Computed values of change in volume per atom and maximum gap near the Fermi level for point defects in crystals that contain selenium

I used the unnamed code with HSE06 to calculate the change in volume per atom and maximum gap near the Fermi level for 12 point defects in crystals that contain selenium. The table gives the values I obtained.

```
crystal,crystal structure,defect,change in volume (%),max. gap near the Fermi level (eV)
Zn3Al2Se6,R3,16.7% In,4.250,1.629
Ag2HgSiSe2S2,C2,"Cl-doped, cell of 32 atoms",3.442,0.944
Cu3PSe4,Pmn2_1,8.33% Hg,2.756,0.859
Mo3Se4,R-3,"Ti-doped, cell of 28 atoms",1.767,0.307
Al4SeC2S,I-4,"Sb-doped, cell of 64 atoms",0.956,0.879
ZnCu2SiSe4,Pmn2_1,12.5% Cd,0.737,1.668
GeSe2,I-42d,"Sn-doped, cell of 48 atoms",0.161,1.878
Pb7Se2S5,P-1,"Al-doped, cell of 28 atoms",-0.297,1.081
MgSe,wurtzite,4.17% S,-0.631,3.636
Bi2SeO2,I4/mmm,10% In,-1.075,1.401
InAgSe2,R-3m,"Al-doped, cell of 28 atoms",-1.586,0.361
Cd3Hg2SeS4,I-4m2,"Zn-doped, cell of 30 atoms",-1.615,1.029
```

At the top of the range for change in volume per atom is Zn3Al2Se6 with 16.7% In with 4.250 %, and at the bottom is Zn-doped Cd3Hg2SeS4 with −1.615 %. I could not find any clear relation between the maximum gap near the Fermi level and the change in volume per atom in this table.